The data set covers 13 sheets that contain bromine. For each of them the mean nearest-neighbour distance and electron affinity were calculated in VASP with r2SCAN+D3(BJ), and the results are listed in the table.

\begin{tabular}{lrrr}
\hline
crystal & form & mean nearest-neighbour distance (Å) & electron affinity (eV) \\
\hline
La2GeBr2 & 2 layers & 3.08 & 4.230 \\
CdBr2 & parallel, Br over Br & 2.79 & 3.806 \\
MoTe4Br & single layer & 2.76 & 4.042 \\
InBr3 & 3 layers & 2.69 & 4.307 \\
ZrPbBr6 & 2 layers & 2.69 & 4.223 \\
SbBr3 & 3 layers & 2.61 & 3.911 \\
BiBrO & 2 layers & 2.61 & 4.773 \\
CdGeBr6 & single layer & 2.53 & 5.381 \\
IrBr3 & single layer & 2.50 & 3.943 \\
AuBr & 2 layers & 2.48 & 3.453 \\
NbSeSBr2 & 2 layers & 2.46 & 4.372 \\
NbS2Br2 & single layer & 2.39 & 3.972 \\
ZrBrN & 2 layers & 2.35 & 4.461 \\
\hline
\end{tabular}

The mean nearest-neighbour distances do not follow the electron affinities in any clear way across this set. Among the crystals listed, the largest mean nearest-neighbour distance belongs to La2GeBr2 (3.08 Å) and the smallest mean nearest-neighbour distance to ZrBrN (2.35 Å).